Crystals that contain indium and their density and volume per atom

The table holds 18 crystals that contain indium. It lists their density and volume per atom. VASP was used to compute these with PBE+D3(BJ). The mean atomic mass is a property of the formula. The calculations do not produce it.

| crystal | structure | density (g/cm³) | volume per atom (Å³) | mean atomic mass (u) |
|---|---|---|---|---|
| Al3InB4N8 | Pmm2 | 3.30 | 11.05 | 21.9 |
| InB2P3 | P-6m2 | 3.97 | 16.00 | 38.2 |
| InBPN | Cm | 4.41 | 16.06 | 42.7 |
| InCuSn | I4mm | 8.07 | 20.37 | 99.0 |
| AlIn | P4/mmm | 5.57 | 21.14 | 70.9 |
| InS | NiAs type | 5.50 | 22.18 | 73.4 |
| InAgCl4 | R-3m | 4.30 | 23.44 | 60.7 |
| Ga5InSe6 | Cm | 5.14 | 25.23 | 78.1 |
| In2CdAg2S5 | P3m1 | 4.66 | 25.60 | 71.8 |
| GaInSb2Te2Se4 | Cm | 6.30 | 26.33 | 99.9 |
| In6TeSe4S | Cm | 6.10 | 26.41 | 97.0 |
| AlIn2SbAs2 | Imm2 | 5.12 | 28.58 | 88.0 |
| InAuBr4 | C2/m | 5.94 | 29.41 | 105.2 |
| InCuI4 | R-3m | 6.02 | 31.54 | 114.3 |
| GaInBi4Sb2Te12 | Pm | 7.33 | 31.65 | 139.8 |
| InBiSb2Te6 | Cm | 6.98 | 31.69 | 133.3 |
| In2SbAs | P3m1 | 5.57 | 31.75 | 106.6 |
| InSe | zinc blende | 4.68 | 34.39 | 96.9 |

The mean atomic mass mostly grows with the volume per atom. A few crystals may break this pattern. In2CdAg2S5 and InCuSn go against this tendency. In2CdAg2S5 has the larger volume per atom, 25.60 Å³ against 20.37 Å³. Yet its mean atomic mass is lower, 71.8 u against 99.0 u. Consider the 3 crystals that contain boron. On average their volume per atom is 14.37 Å³. The other crystals average 27.31 Å³. The largest volume per atom belongs to InSe, with 34.39 Å³. The smallest belongs to Al3InB4N8, with 11.05 Å³.